# Shear modulus and Poisson's ratio of crystals that contain indium

Calculated shear modulus and Poisson's ratio for 7 crystals that contain indium. Method: SOGGA. Code: VASP 6.6.1.

| crystal | shear modulus (GPa) | Poisson's ratio |
|---|---|---|
| YSc2InN4 (P4/mmm) | 131.60 | 0.2200 |
| InP (rock salt) | 39.25 | 0.3089 |
| In4SeC2S (I-4) | 35.80 | 0.3148 |
| InAs (rock salt) | 28.94 | 0.3317 |
| AgInTe2 (I-42d) | 14.42 | 0.3586 |
| InAgTeSe (I2_12_12_1) | 13.73 | 0.3739 |
| InAgSe2 (I-42d) | 13.94 | 0.3848 |

Poisson's ratio and shear modulus tend to move in opposite directions here. There are exceptions. Compare InAgSe2 and InAgTeSe. InAgSe2 has the higher Poisson's ratio, 0.3848 against 0.3739. But its shear modulus is higher, 13.94 GPa against 13.73 GPa. Poisson's ratio runs from 0.2200 for YSc2InN4 up to 0.3848 for InAgSe2. The 3 crystals that contain silver average 0.3724 in Poisson's ratio. The others average 0.2939.